The table below gives mean nearest-neighbour distance and work function for 7 sheets that contain tellurium, all calculated with rev-vdW-DF2 using VASP.

| crystal | form | mean nearest-neighbour distance (Å) | work function (eV) |
|---|---|---|---|
| HfTaTe4 | 3 layers | 2.83 | 4.715 |
| NbWTe4 | single layer | 2.75 | 5.154 |
| TiMoTe4 | single layer | 2.75 | 5.257 |
| HfTeS | 2 layers | 2.65 | 5.112 |
| PtTeSe | 3 layers | 2.62 | 5.264 |
| FeTe | single layer | 2.55 | 4.481 |
| CoTe2 | parallel, Te over Te | 2.53 | 5.060 |

The largest mean nearest-neighbour distance in the table belongs to HfTaTe4 (2.83 Å), the smallest to CoTe2 (2.53 Å). Mean nearest-neighbour distance does not follow work function in any obvious way in these data.